Volume per atom, density, minimum optical phonon frequency and maximum zone-centre phonon frequency without LO shift for a set of crystals that contain gallium

We calculate the volume per atom, density, minimum optical phonon frequency and maximum zone-centre phonon frequency without LO shift of 11 crystals that contain gallium. We use SevenNet-l3i5 and run the calculations in SevenNet. The table below shows the results.

| crystal | structure | volume per atom (Å³) | density (g/cm³) | min. optical phonon at Γ (cm⁻¹) | max. phonon at Γ, no LO shift (cm⁻¹) |
|---|---|---|---|---|---|
| YGaInN3 | I4mm | 12.9 | 6.754 | -240.75 | 657.6 |
| Ga2CdSnO6 | P-6m2 | 13.2 | 5.867 | -186.45 | 633.8 |
| GaHgO2 | Cmmm | 18.5 | 6.779 | -27.62 | 645.9 |
| Ga2In3Sb3As2 | R3m | 31.4 | 5.279 | 24.39 | 193.6 |
| GaCu2Ag4Si | R-3m | 15.9 | 8.585 | 27.31 | 193.3 |
| Sc2GaInSe6 | R3 | 25.1 | 4.941 | 29.10 | 234.1 |
| Ga4InSb5 | Cm | 30.9 | 5.383 | 38.62 | 181.4 |
| Ga2Pt3Sn2 | Cm | 19.6 | 11.648 | 49.74 | 205.3 |
| Ga2In3As5 | C2 | 27.2 | 5.236 | 65.02 | 218.3 |
| Al2GaB3N6 | P3m1 | 8.5 | 3.928 | 93.54 | 1126.8 |
| GdGaO3 | R3c | 11.8 | 7.718 | 110.30 | 643.5 |

In this table the density and the maximum zone-centre phonon frequency without LO shift show no clear relation. At the top of the density scale stands Ga2Pt3Sn2, with 11.648 g/cm³. At the bottom stands Al2GaB3N6, with 3.928 g/cm³. The table lists some phonon frequencies as negative numbers. These are imaginary frequencies written with a minus sign. They show that the structure is not stable as given.